Calculated with PBE in GPAW, the ionisation energy, minimum direct gap and electron affinity of 15 films with (110) faces are collected in the table below. Structures come from a prior relaxation with PBEsol.

| crystal | crystal structure | film | ionisation energy (eV) | minimum direct gap (eV) | electron affinity (eV) |
|---|---|---|---|---|---|
| SnS2(110) | I-42d | 10.2 Å | 6.48 | 1.54 | 4.9 |
| SnO2(110) | I4_1/amd | 5.7 Å | 6.97 | 2.07 | 4.9 |
| InAlN2(110) | I-42d | 5.0 Å | 4.99 | 0.78 | 4.3 |
| SiTe2(110) | I-42d | 15.5 Å | 5.10 | 1.01 | 4.2 |
| Ga5As2P3(110) | – | 10 Å, As at the surface | 4.94 | 1.61 | 4.1 |
| GaSb(110) | zinc blende | 4.3 Å | 4.61 | 1.40 | 3.6 |
| MgF2(110) | rutile | 9.8 Å | 8.75 | 5.97 | 2.8 |
| SiC(110) | zinc blende | 6.2 Å, H-capped | 5.17 | 2.44 | 2.7 |
| SnC(110) | zinc blende | 8.9 Å, H-capped | 4.46 | 1.99 | 2.6 |
| MgO(110) | rock salt | 8.9 Å | 4.64 | 2.10 | 2.5 |
| NaBr(110) | rock salt | 4.2 Å | 6.19 | 3.91 | 2.3 |
| ZrNF(110) | half-Heusler | 3.6 Å | 5.60 | 3.62 | 2.1 |
| Li4PC2N3(110) | Amm2 | 8.0 Å | 4.89 | 3.05 | 1.8 |
| C(110) | diamond | 5.0 Å, H-capped | 3.50 | 2.33 | 1.2 |
| BeO(110) | P4_2/mnm | 11.4 Å | 6.93 | 5.95 | 1.0 |

SnO2(110) and MgO(110) match closely in minimum direct gap (2.07 eV, 2.10 eV) yet not in electron affinity (4.9 eV, 2.5 eV). Where the minimum direct gap is larger, the electron affinity is usually smaller.

MgF2(110) and C(110) run against this tendency: MgF2(110) has the larger minimum direct gap (5.97 eV against 2.33 eV), yet its electron affinity is larger, 2.8 eV against 1.2 eV. Split by whether they contain tin, the crystals differ in mean electron affinity: 4.1 eV for those 3, 2.7 eV for the others.